The table lists the volume per atom, density and band gap of 7 crystals that contain selenium, calculated with PBE+D3(BJ) in Quantum ESPRESSO. The mean atomic mass column is derived from the formula, not from the calculations.

```
crystal       structure  mean atomic mass (u)  volume per atom (Å³)  density (g/cm³)  band gap (eV)
In4Te2SeS            Pm                103.19                  31.8             5.40          0.296
In8Se7S            P3m1                 93.96                  28.9             5.39          0.275
In4TeSeS2          P3m1                 91.25                  28.9             5.24          0.164
Sb2As2Te3Se3         Pm                101.31                  27.6             6.10          0.151
InSbTe2Se           R3m                114.15                  28.9             6.55          0.000
In2Se3            P-3m1                 93.31                  25.5             6.08          0.000
Ga4Tl4Se5S3        P3m1                 99.22                  26.3             6.27          0.000
```

- Averaged over the 4 crystals that contain sulfur, the band gap is 0.184 eV, compared with 0.050 eV for the others.
- On the whole, the band gap tends to be larger where the volume per atom is larger.
- InSbTe2Se does not follow this pattern: its volume per atom is larger than that of Sb2As2Te3Se3 (28.9 Å³ against 27.6 Å³), yet its band gap is smaller (0.000 eV against 0.151 eV).